The density and volume per atom of 8 crystals that contain selenium were computed at the WC level with SIESTA. The table below collects the results. The column for mean atomic mass was derived from the chemical formula, not calculated.

```
crystal    structure  mean atomic mass (u)  density (g/cm³)  volume per atom (Å³)
Mg3SeO2        P-3m1                  30.6            3.906                 13.03
SnPbTeSe         R3m                 133.1            7.271                 30.40
BaMoSe4       I4_1/a                  91.5            4.979                 30.52
HgCdSe2          R3m                 117.7            6.687                 29.24
Sn3TeSe2       P-3m1                 106.9            6.238                 28.47
Zn4TeSe2S       Pmm2                  72.4            5.142                 23.38
HfSe2         Pca2_1                 112.1            8.420                 22.12
VSe             Cmcm                  65.0            6.223                 17.33
```

The largest volume per atom was found for BaMoSe4, at 30.52 Å³. The smallest volume per atom belonged to Mg3SeO2, at 13.03 Å³. As a tendency, the volume per atom was larger for crystals with a higher mean atomic mass. HgCdSe2 was an exception when compared with BaMoSe4. Its mean atomic mass was higher, 117.7 u against 91.5 u, and yet its volume per atom was smaller, 29.24 Å³ against 30.52 Å³.